What follows is a table of 6 films with (111) faces. For each, the work function and net spin moment per atom come from calculations with PBE, carried out in CP2K 2026.2. These calculations start from structures that had already been relaxed, using PBEsol rather than the method applied here.

```
crystal     crystal structure                    film  work function (eV)  net moment per atom (μB)
FeAg(111)                   –  9 Å, Fe at the surface                 3.8                      1.53
Co(111)                   fcc                   4.0 Å                 4.6                      1.72
Ni3Pt(111)         Cu3Au type                   4.2 Å                 5.2                      0.68
Fe3Ge(111)         Cu3Au type                   6.2 Å                 4.6                      1.70
MnNi3(111)         Cu3Au type                   6.1 Å                 4.8                      1.37
Ni(111)                   fcc                   8.0 Å                 5.0                      0.67
```

No crystal here exceeds Ni3Pt(111) in work function, which reaches 5.2 eV, and none falls below FeAg(111), at 3.8 eV. The work function and the net spin moment per atom are broadly linked in an inverse way, in that crystals with a larger work function mostly show a smaller net spin moment per atom. Compare Co(111) and FeAg(111): the work function is larger for Co(111) (4.6 eV, against 3.8 eV), while the net spin moment per atom is larger (1.72 μB, against 1.53 μB).